Films with (010) faces that contain arsenic: density of states near the Fermi level and work function

For 9 films with (010) faces that contain arsenic, density of states near the Fermi level and work function were computed at the PBEsol level using GPAW 26.7.0 and are summarized in the table.

| crystal | crystal structure | film | DOS within 0.2 eV of the Fermi level (states/eV per atom) | work function (eV) |
|---|---|---|---|---|
| Ta2AsP(010) | Imm2 | 8.5 Å | 0.665 | 4.77 |
| TaNb3AsP3(010) | Cm | 6.7 Å | 0.623 | 4.70 |
| Ru2AsP(010) | Pmn2_1 | 5.6 Å | 1.142 | 4.64 |
| TiWAsP(010) | Imm2 | 5.0 Å | 0.654 | 4.45 |
| AlBAsN(010) | Cm | 3.9 Å | 0.455 | 4.25 |
| SrCaNi4As4(010) | C2/m | 8.2 Å | 0.574 | 4.02 |
| SrLaPd4As4(010) | C2/m | 8.6 Å | 0.453 | 3.89 |
| Al2BSbAs2(010) | – | 11 Å, Sb at the surface | 0.181 | 3.77 |
| Mn2AsP(010) | Pmc2_1 | 17.7 Å | 0.585 | 3.77 |

- A larger work function is mostly accompanied by a higher density of states near the Fermi level.
- AlBAsN(010) deviates from this trend: its work function (4.25 eV) exceeds that of Mn2AsP(010) (3.77 eV), yet its density of states near the Fermi level (0.455 states/eV per atom) is lower than that of Mn2AsP(010) (0.585 states/eV per atom).
- The density of states near the Fermi level of Ru2AsP(010), 1.142 states/eV per atom, is the maximum of the set. The minimum, 0.181 states/eV per atom, belongs to Al2BSbAs2(010).